**Elemental crystals: maximum zone-centre phonon frequency without LO shift, density and mean nearest-neighbour distance**

The table below lists the maximum zone-centre phonon frequency without LO shift, density and mean nearest-neighbour distance of 11 elemental crystals, all calculated with SevenNet-0 in SevenNet.

| crystal | structure | max. phonon at Γ, no LO shift (cm⁻¹) | density (g/cm³) | mean nearest-neighbour distance (Å) |
|---|---|---|---|---|
| Ir | hcp | 102.56 | 21.89 | 2.74 |
| Pt | hcp | 120.96 | 20.59 | 2.81 |
| Ta | hcp | 97.69 | 15.99 | 2.95 |
| Ru | hcp | 160.71 | 12.03 | 2.67 |
| Ge | Ia-3 | 183.35 | 5.51 | 2.48 |
| Sn | P6_3/mmc | 155.72 | 5.38 | 2.88 |
| Ge | P6_3/mmc | 202.30 | 5.07 | 2.49 |
| Ge | I4/mmm | 228.19 | 4.79 | 2.49 |
| Sc | hcp | 172.72 | 3.03 | 3.27 |
| Si | diamond | 416.92 | 2.29 | 2.37 |
| Si | P6_3/mmc | 412.63 | 2.27 | 2.37 |

Of the crystals in the table, Ir has the highest density, at 21.89 g/cm³, and Si (P6_3/mmc) has the lowest density, at 2.27 g/cm³. On the whole, the density goes down as the maximum zone-centre phonon frequency without LO shift goes up: where the maximum zone-centre phonon frequency without LO shift is higher, the density tends to be lower. Ge (P6_3/mmc) and Sc go against this. Although Ge (P6_3/mmc) has the higher maximum zone-centre phonon frequency without LO shift of the two, 202.30 cm⁻¹ against 172.72 cm⁻¹, its density is higher, 5.07 g/cm³ against 3.03 g/cm³.